### Crystals that contain hafnium: density and mean nearest-neighbour distance

We run MACE with MACE-MPA-0 on 14 crystals that contain hafnium and report their calculated density and mean nearest-neighbour distance in the table.

```
crystal       structure  density (g/cm³)  mean nearest-neighbour distance (Å)
HfSiSnO6             P2             3.84                                 1.77
HfGeO4             Fmmm             3.29                                 1.81
HfTiZn2O6          C2/m             5.93                                 1.96
ZrHfO4           P2_1/c             7.09                                 2.10
MgHfO3           I4/mcm             6.71                                 2.11
HfPbO3              R3m             9.82                                 2.13
HfTa3Nb2N6         P3m1            12.36                                 2.21
Hf3TiN4            Pmmm            11.82                                 2.22
Ba3HfTiO7          I4mm             6.71                                 2.22
Hf2SN2             Immm             8.23                                 2.22
Hf2N          CdI2 type            13.17                                 2.25
ZrHfCN           P4/mmm            10.03                                 2.30
HfNiSi2Ge2         F222             7.84                                 2.67
HfTa2       cubic Laves            14.98                                 2.93
```

At 14.98 g/cm³, the density of HfTa2 exceeds that of every other crystal here, and at 3.29 g/cm³, the density of HfGeO4 falls below all the rest. Where the mean nearest-neighbour distance is larger, the density is usually higher too. One exception involves HfNiSi2Ge2 and HfTa3Nb2N6. The mean nearest-neighbour distance of HfNiSi2Ge2 is larger (2.67 Å against 2.21 Å), but its density is lower (7.84 g/cm³ against 12.36 g/cm³). Despite a similar mean nearest-neighbour distance, 2.21 Å for HfTa3Nb2N6 and 2.22 Å for Ba3HfTiO7, the two differ clearly in the density: 12.36 g/cm³ against 6.71 g/cm³.